## Summary of mean nearest-neighbour distance, bulk modulus, maximum zone-centre phonon frequency without LO shift and density in crystals of space group Imm2 that contain oxygen

Below are 8 crystals of space group Imm2 that contain oxygen with their mean nearest-neighbour distance, bulk modulus, maximum zone-centre phonon frequency without LO shift and density, all computed at the SevenNet-0+D3(BJ) level using SevenNet.

| crystal | mean nearest-neighbour distance (Å) | bulk modulus (GPa) | max. phonon at Γ, no LO shift (cm⁻¹) | density (g/cm³) |
|---|---|---|---|---|
| BaSrCuO3 | 2.166 | 94 | 482.0 | 5.867 |
| ZnCd2O3 | 2.065 | 111 | 488.0 | 6.232 |
| AlInCu2O4 | 1.898 | 148 | 742.7 | 5.779 |
| SrHf2PbO6 | 2.174 | 167 | 795.4 | 9.004 |
| Zr2SiSnO8 | 1.923 | 201 | 811.1 | 5.466 |
| Hf2SiSnO8 | 1.916 | 212 | 826.3 | 7.730 |
| Hf2SiGeO8 | 1.870 | 212 | 857.5 | 7.619 |
| Ti2SiSnO8 | 1.868 | 220 | 805.4 | 4.998 |

Looking across the table, maximum zone-centre phonon frequency without LO shift and bulk modulus mostly move together, a higher maximum zone-centre phonon frequency without LO shift usually meaning a higher bulk modulus. Compare Hf2SiSnO8 and Ti2SiSnO8: Hf2SiSnO8 has the higher maximum zone-centre phonon frequency without LO shift, 826.3 cm⁻¹ against 805.4 cm⁻¹, yet its bulk modulus of 212 GPa is lower than the 220 GPa found for Ti2SiSnO8.